We calculated the mean nearest-neighbour distance and formation energy of 12 crystals that contain tantalum with SevenNet-0. The calculations used SevenNet 0.13.0. The table gives the results. Unlike the other columns, the mean atomic mass needs no calculation. The formula gives it.

```
crystal,mean nearest-neighbour distance (Å),mean atomic mass (u),formation energy (eV/atom)
ZrTaSe2 (P-6m2),2.65,107.53,-0.500
TaNbP2 (P-3m1),2.53,83.95,-0.905
TaBrO2 (P4/mmm),2.11,73.21,-2.230
Li2TaSe2 (P-4m2),2.57,70.55,-0.502
Ba3SrTa2O9 (P-3m1),2.20,67.03,-3.030
Ta2O5 (Pmmn),1.94,63.13,-2.887
TaNbVN3 (Amm2),2.18,61.14,-0.941
TaAlN2 (P-6),2.06,58.99,-0.835
Sr2TaGaO6 (I4/m),2.13,52.19,-2.795
Ca2LaTaO6 (Pmm2),2.06,49.60,-2.980
ScTaO4 (C2/c),1.96,48.32,-3.180
Sr2TaAlO6 (P4/mmm),2.10,47.92,-3.060
```

The formation energy ranges from -3.180 eV/atom for ScTaO4 to -0.500 eV/atom for ZrTaSe2. The formation energy largely follows the mean atomic mass. Crystals with a higher mean atomic mass mostly show a higher formation energy. Compare TaBrO2 with TaAlN2. The mean atomic mass of TaBrO2 is higher, at 73.21 u against 58.99 u. But its formation energy is lower, at -2.230 eV/atom against -0.835 eV/atom. Ba3SrTa2O9 and Sr2TaGaO6 also break the trend. Ba3SrTa2O9 has the higher mean atomic mass (67.03 u vs. 52.19 u), yet its formation energy is lower than that of Sr2TaGaO6 (-3.030 eV/atom vs. -2.795 eV/atom).